## A table of mean nearest-neighbour distance, formation energy and density for crystals that contain tin

We calculated the mean nearest-neighbour distance, formation energy and density of 9 crystals that contain tin with PBEsol, using VASP, and collect the results here. The mean atomic mass is included for reference and follows from the formula, not from any calculation.

| crystal | structure | mean atomic mass (u) | mean nearest-neighbour distance (Å) | formation energy (eV/atom) | density (g/cm³) |
|---|---|---|---|---|---|
| Si2SnO6 | C2 | 30.1 | 1.6620 | -2.37 | 3.5 |
| CsNaSnN2 | P-4m2 | 60.5 | 2.4051 | 0.27 | 4.7 |
| Si3Sn | Fm-3m | 50.7 | 2.8361 | 0.49 | 4.8 |
| ZnSnSe2 | Pm | 85.5 | 2.5293 | -0.42 | 5.5 |
| TiSn3O8 | Pmmm | 44.3 | 2.1430 | -1.87 | 7.0 |
| ScAgSn | P-62m | 90.5 | 2.8160 | -0.53 | 7.3 |
| Ag3AuSn4 | Pmma | 124.4 | 2.8082 | -0.06 | 9.2 |
| NiAg5Sn2 | Pmm2 | 104.4 | 2.8013 | -0.01 | 10.1 |
| Au3Pd3Sn2 | Amm2 | 143.4 | 2.8069 | -0.29 | 14.0 |

On the whole, a higher mean atomic mass goes with a higher density, but not in every case. Compare CsNaSnN2 and TiSn3O8. The mean atomic mass is higher for CsNaSnN2 (60.5 u against 44.3 u), but the density of CsNaSnN2 is lower (4.7 g/cm³ against 7.0 g/cm³), contrary to the trend. Although CsNaSnN2 has heavier atoms than TiSn3O8, its density is lower. This is because its volume per atom is larger, 21.501 Å³ compared with 10.527 Å³. The density is highest for Au3Pd3Sn2, with 14.0 g/cm³, and lowest for Si2SnO6, with 3.5 g/cm³.